### Films with (101) faces: density of states near the Fermi level and work function

GPAW calculations with PBE gave the density of states near the Fermi level and work function of the 13 films with (101) faces set out in the table. Before these calculations, all structures were relaxed with PBEsol.

| crystal | crystal structure | film | DOS within 0.2 eV of the Fermi level (states/eV per atom) | work function (eV) |
|---|---|---|---|---|
| AlCu(101) | P4/mmm | 10.7 Å | 0.235 | 4.42 |
| BaIr2P2(101) | I4/mmm | 7.5 Å | 0.264 | 3.88 |
| Al2Cu(101) | I4/mcm | 11.3 Å | 0.377 | 4.43 |
| ZnIn2(101) | I4/mcm | 8.4 Å | 0.419 | 3.98 |
| Al4CuRh(101) | – | 8 Å, Rh at the surface | 0.444 | 4.63 |
| BaRh2As2(101) | I4/mmm | 11.5 Å | 0.508 | 4.02 |
| TaP4(101) | P4/mmm | 8.1 Å | 0.556 | 4.61 |
| LaFe2BiP(101) | – | 7 Å, Bi at the surface | 0.633 | 4.27 |
| SrCo2Ge2(101) | I4/mmm | 11.2 Å | 0.636 | 4.24 |
| Hf2Ge(101) | – | 8 Å, Hf at the surface | 0.714 | 3.55 |
| Ta2Si(101) | I4/mcm | 9.7 Å | 0.833 | 3.98 |
| Zr2Ga(101) | I4/mcm | 10.5 Å | 1.020 | 3.60 |
| PdPt(101) | P4/mmm | 13.5 Å | 1.878 | 5.42 |

No obvious pattern links the work function of these crystals to their density of states near the Fermi level. Of the crystals listed, PdPt(101) has the largest work function, at 5.42 eV, whilst Hf2Ge(101) has the smallest, at 3.55 eV.